### Band gap and formation energy of crystals of space group R3 that contain tin

This table contains 17 crystals of space group R3 that contain tin together with their band gap and formation energy, each calculated with PBEsol as implemented in CP2K 2026.2.

```
crystal     band gap (eV)  formation energy (eV/atom)
PtIr3Sn4            0.000                       0.049
Ir3RuSn4            0.000                       0.146
CoIr3Sn4            0.000                       0.176
Mg2GeSnSe6          0.000                      −0.517
Zr3GaMo3Sn          0.000                      −0.115
Cd2GeSnO6           0.431                      −1.366
Mg2GeSnS6           0.781                      −0.710
ZnCdSn2O6           0.816                      −1.411
Zn2GeSnO6           1.381                      −1.496
MgZnSn2O6           1.478                      −1.732
Si5GeSnC5           1.603                       0.127
TiCd2SnO6           1.918                      −1.840
Nb2SnO6             2.100                      −2.390
WSn3Pb3O12          2.110                      −1.484
Mg2GeSnO6           2.660                      −2.058
MgHfZnSnO6          2.791                      −2.381
Mg2HfSnO6           3.527                      −2.656
```

Crystals with a larger band gap tend to have a lower formation energy, although not without exception. One deviation concerns Si5GeSnC5 and Cd2GeSnO6: with 1.603 eV against 0.431 eV, Si5GeSnC5 has the larger band gap, yet its formation energy, 0.127 eV/atom, is higher than the −1.366 eV/atom of Cd2GeSnO6. Averaged over the 10 crystals that contain oxygen, the band gap is 1.921 eV, while the other crystals give a mean of 0.341 eV.